# Table of volume per atom and density for crystals that contain sulfur

The following table summarises volume per atom and density for 14 crystals that contain sulfur. The values were computed in UPET 0.3.1 at the PET-OMat-S+D3(BJ) level.

| crystal | structure | volume per atom (Å³) | density (g/cm³) |
|---|---|---|---|
| In4Se3S | R3m | 28.5 | 5.3 |
| Ge3SnS8 | I-42m | 22.6 | 3.6 |
| Mo2Se3S | P3m1 | 19.1 | 6.7 |
| In4TeSeS2 | P3m1 | 29.0 | 5.2 |
| LiScS2 | R-3m | 17.0 | 2.8 |
| MoSeS | Pm | 18.6 | 6.2 |
| Hf2As2S | P-3m1 | 20.8 | 8.6 |
| AlGa4InSe3S3 | Cm | 23.7 | 4.4 |
| ZrHfSn2Se4S4 | C2/m | 23.8 | 5.5 |
| Na3AsS4 | P-42_1c | 20.9 | 2.7 |
| Zn10TeSe3S6 | P1 | 21.2 | 4.8 |
| Sb4Te4SeS | Pm | 29.4 | 6.3 |
| CdHg5S6 | P31m | 25.8 | 7.0 |
| ScGaS3 | P3m1 | 20.9 | 3.4 |

- Of the crystals listed, Hf2As2S has the highest density, at 8.6 g/cm³, and Na3AsS4 the lowest, at 2.7 g/cm³.
- A clear connection between the volume per atom and the density is not apparent in these data.
- The density follows from the mean atomic mass over the volume per atom. If these are given in u and Å³, a factor of 1.6605 converts the quotient to g/cm³.